The formation energy, mean nearest-neighbour distance and density of crystals of two elements

The table lists the formation energy, mean nearest-neighbour distance and density of 8 crystals of two elements. The values were calculated with PET-OMat-S in UPET 0.3.1. Unlike the other values, the mean atomic mass follows directly from the formula.

| crystal | formation energy (eV/atom) | mean atomic mass (u) | mean nearest-neighbour distance (Å) | density (g/cm³) |
|---|---|---|---|---|
| Cd3Bi2 (Pn-3m) | 0.15 | 151 | 3.0572 | 7.13 |
| TaMo3 (P4/mmm) | -0.12 | 117 | 2.7562 | 11.93 |
| La2Ge (P6_3/mmc) | -0.58 | 117 | 3.2042 | 6.83 |
| In3Pd2 (P-3m1) | -0.47 | 111 | 2.7782 | 8.89 |
| CoCu3 (Cmmm) | 0.12 | 62 | 2.4864 | 8.97 |
| ZrN (WC type) | -1.43 | 53 | 2.3264 | 7.02 |
| ZrSi2 (Fddd) | -0.55 | 49 | 2.6635 | 4.87 |
| SiC (Ama2) | 0.70 | 20 | 1.7478 | 2.95 |

The lowest formation energy is found for ZrN, with -1.43 eV/atom. The highest is found for SiC, with 0.70 eV/atom. These crystals show no clear trend in the formation energy with the mean nearest-neighbour distance.